Work function and density of states near the Fermi level for films with (100) faces

Below are the work function and density of states near the Fermi level of 10 films with (100) faces, as calculated using WC in SIESTA. Relaxed structures from r2SCAN served as the starting point for these calculations.

| crystal | crystal structure | film | work function (eV) | DOS within 0.2 eV of the Fermi level (states/eV per atom) |
|---|---|---|---|---|
| Al5Ag(100) | C2/m | 7.0 Å | 3.9 | 0.489 |
| GaNi7P2(100) | I4/mmm | 7.2 Å | 4.4 | 0.633 |
| Al6CuRu2(100) | C2/m | 4.2 Å | 3.4 | 0.482 |
| InPd2(100) | Pnma | 11.3 Å | 4.3 | 0.400 |
| WMo2(100) | Fmmm | 4.7 Å | 3.7 | 1.471 |
| VO2(100) | Pnma | 13.9 Å | 5.6 | 0.386 |
| CsAgF3(100) | I4/mcm | 6.3 Å | 6.3 | 0.199 |
| LaOs2Si2(100) | I4/mmm | 4.2 Å | 3.8 | 1.093 |
| Ba2Bi(100) | I4/mmm | 7.8 Å | 1.4 | 0.650 |
| SrCu2O3(100) | Cmmm | 5.9 Å | 4.0 | 0.611 |

At the top of the range for work function is CsAgF3(100), with 6.3 eV. At the bottom is Ba2Bi(100), with 1.4 eV. A larger work function tends to go with a lower density of states near the Fermi level, although not in every case. GaNi7P2(100) and Al6CuRu2(100) are an exception: the work function of GaNi7P2(100) is larger (4.4 eV against 3.4 eV), but its density of states near the Fermi level of 0.633 states/eV per atom is higher than that of Al6CuRu2(100) (0.482 states/eV per atom).